Using the unnamed code with PBE, I calculated the density, maximum zone-centre phonon frequency without LO shift and band gap of 10 crystals of space group Cm that contain carbon, as listed below.

| crystal | density (g/cm³) | max. phonon at Γ, no LO shift (cm⁻¹) | band gap (eV) |
|---|---|---|---|
| Si3Ge4Sn2C | 4.8 | 666.93 | 0.00 |
| Si3Ge3Sn2C2 | 4.9 | 705.71 | 0.00 |
| Si5GeC2 | 3.2 | 675.87 | 0.00 |
| Ge3C | 5.4 | 841.15 | 0.00 |
| Si5Sn2C | 3.9 | 546.13 | 0.00 |
| Si10GeC | 2.7 | 664.20 | 0.33 |
| TiSiC2 | 3.5 | 827.05 | 0.99 |
| Li4GeCS6 | 2.1 | 932.25 | 1.26 |
| Na4GeCS6 | 2.1 | 930.78 | 1.27 |
| SiC11 | 3.4 | 1264.07 | 2.06 |

There was a general tendency for a higher maximum zone-centre phonon frequency without LO shift to go with a larger band gap. Si3Ge3Sn2C2 and Si10GeC did not fit this. The maximum zone-centre phonon frequency without LO shift of Si3Ge3Sn2C2 was higher (705.71 cm⁻¹ against 664.20 cm⁻¹), but its band gap was smaller, 0.00 eV against 0.33 eV. The 3 crystals that contain tin had a mean band gap of 0.00 eV, against 0.84 eV for the rest.